## Net spin moment per atom and density of states near the Fermi level of films with (11-20) faces

Below are the net spin moment per atom and density of states near the Fermi level of 11 films with (11-20) faces. None of these values is measured: each was calculated with PBE, using SIESTA.

```
crystal           crystal structure   film  net moment per atom (μB)  DOS within 0.2 eV of the Fermi level (states/eV per atom)
NaFeO2(11-20)                  R-3m  4.6 Å                      0.97                                                       0.39
MnCu(11-20)                    R-3m  9.0 Å                      1.83                                                       0.79
FePd(11-20)                    R-3m  8.2 Å                      1.68                                                       0.87
TiIn(11-20)                 WC type  7.7 Å                      0.23                                                       1.17
Co2Ni3Cu2(11-20)                R3m  6.2 Å                      0.80                                                       1.17
FeCo(11-20)                    R-3m  6.4 Å                      2.24                                                       1.27
Co2Ir(11-20)              CdI2 type  5.3 Å                      1.35                                                       1.35
CoNiPd(11-20)                  P3m1  3.9 Å                      1.04                                                       1.45
NiPt(11-20)                    R-3m  6.8 Å                      0.54                                                       1.65
NiPd(11-20)                    R-3m  8.1 Å                      0.56                                                       1.67
CoRh(11-20)                    R-3m  4.0 Å                      1.37                                                       1.71
```

The net spin moment per atom and the density of states near the Fermi level do not appear to be related in any clear way for these crystals.